A table of Young's modulus, longitudinal speed of sound, transverse speed of sound and volume per atom for crystals of three elements

The table lists the Young's modulus, longitudinal speed of sound, transverse speed of sound and volume per atom of 11 crystals of three elements. All values were calculated with MACE-MPA-0+D3(BJ) in MACE.

| crystal | structure | Young's modulus (GPa) | longitudinal speed of sound (km/s) | transverse speed of sound (km/s) | volume per atom (Å³) |
|---|---|---|---|---|---|
| K2PtI4 | P4/mmm | 17 | 2.10 | 1.235 | 41.51 |
| Ta2Te2S9 | Fdd2 | 26 | 2.84 | 1.399 | 23.12 |
| Rb2MnF6 | Fm-3m | 28 | 3.11 | 1.766 | 17.81 |
| CdHg4Te5 | Imm2 | 34 | 2.76 | 1.304 | 35.30 |
| Ga3SbAs2 | Pm | 76 | 4.33 | 2.336 | 24.67 |
| LiAuO | I4/mmm | 82 | 3.61 | 1.827 | 13.13 |
| La2SeO6 | C2/c | 108 | 5.40 | 2.628 | 14.34 |
| ScInN2 | P3m1 | 115 | 5.75 | 2.855 | 14.83 |
| ScInO3 | R-3c | 129 | 6.10 | 2.940 | 12.47 |
| ScAlO3 | Cm | 195 | 7.94 | 4.531 | 10.53 |
| YAl3O6 | R3 | 262 | 8.51 | 4.747 | 9.69 |

K2PtI4 has the largest volume per atom in the table, at 41.51 Å³. YAl3O6 has the smallest volume per atom, at 9.69 Å³. The longitudinal speed of sound mostly goes down as the volume per atom goes up. The tendency does not hold for Ga3SbAs2 and Rb2MnF6. With 24.67 Å³, Ga3SbAs2 has a larger volume per atom than Rb2MnF6 (17.81 Å³), while its longitudinal speed of sound, 4.33 km/s, is higher than that of Rb2MnF6 (3.11 km/s). Here is a further case. LiAuO has a volume per atom of 13.13 Å³ and a longitudinal speed of sound of 3.61 km/s. ScInN2 has a larger volume per atom of 14.83 Å³, yet its longitudinal speed of sound is higher, at 5.75 km/s.